Set: 12 crystals that contain silicon. Quantities: density and mean nearest-neighbour distance. Source: PET-MAD-S 1.6 calculations in UPET 0.3.1. Mean atomic mass is a property of the formula, not an output of the calculations.

| crystal | structure | mean atomic mass (u) | density (g/cm³) | mean nearest-neighbour distance (Å) |
|---|---|---|---|---|
| Si2C | C222_1 | 22.73 | 3.07 | 1.93 |
| ZrSi4GeN8 | Pm | 27.73 | 3.91 | 1.76 |
| ZrSiO4 | F-43m | 30.55 | 2.19 | 1.67 |
| Si7Ge | R3m | 33.65 | 2.73 | 2.36 |
| Si5Ge3 | Amm2 | 44.79 | 3.53 | 2.38 |
| WSiGe4O8 | P2/m | 45.03 | 5.68 | 1.91 |
| Si4GeSn | Imm2 | 50.61 | 3.69 | 2.43 |
| Co2SiGe | P2_1 | 54.65 | 8.11 | 2.31 |
| Ta3V7Si6 | P-62m | 66.75 | 8.04 | 2.49 |
| K2CdSiSe4 | I-4 | 66.82 | 3.72 | 2.60 |
| Pd4SiGe | P-6m2 | 87.73 | 10.06 | 2.55 |
| SiPb | I-4m2 | 117.64 | 7.97 | 2.89 |

Top of the range in mean nearest-neighbour distance: SiPb, 2.89 Å. Bottom: ZrSiO4, 1.67 Å. In most cases, where the mean nearest-neighbour distance is larger, the mean atomic mass is higher. The trend fails for Si2C against ZrSiO4. Mean nearest-neighbour distance: 1.93 Å and 1.67 Å. Mean atomic mass: 22.73 u and 30.55 u. The mean atomic mass of Si2C is lower despite the larger mean nearest-neighbour distance.